Here I have collected mean nearest-neighbour distance and surface energy for 14 films with (111) faces. All values were calculated with MACE-MPA-0, using MACE 0.3.16.

\begin{tabular}{lrrrr}
\hline
crystal & crystal structure & film & mean nearest-neighbour distance (Å) & surface energy (J/m²) \\
\hline
Fe(111) & fcc & 5.9 Å & 2.4418 & 2.313 \\
Ni3Pd(111) & Cu3Au type & 4.2 Å & 2.4708 & 1.636 \\
Al2Cu(111) & antifluorite & 16.5 Å & 2.4867 & 1.140 \\
Ni(111) & fcc & 12.2 Å & 2.4900 & 2.610 \\
Ti2Ni(111) & antifluorite & 16.9 Å & 2.4983 & 1.392 \\
Mn(111) & fcc & 6.1 Å & 2.5175 & 2.248 \\
W(111) & bcc & 3.6 Å & 2.5386 & 3.755 \\
Mo(111) & bcc & 6.3 Å & 2.6269 & 3.239 \\
Ru3Sb(111) & Cu3Au type & 9.0 Å & 2.6495 & 1.201 \\
Al3Ir(111) & Cu3Au type & 8.9 Å & 2.6850 & 0.880 \\
FePd3(111) & Cu3Au type & 6.6 Å & 2.7116 & 1.396 \\
TaIr3(111) & Cu3Au type & 6.8 Å & 2.7185 & 2.684 \\
Ta(111) & bcc & 6.7 Å & 2.7481 & 2.693 \\
K2S(111) & antifluorite & 4.2 Å & 3.2380 & 0.193 \\
\hline
\end{tabular}

Across these crystals, the mean nearest-neighbour distance does not follow the surface energy in any obvious way. Of all entries, W(111) shows the highest surface energy (3.755 J/m²) and K2S(111) the lowest (0.193 J/m²).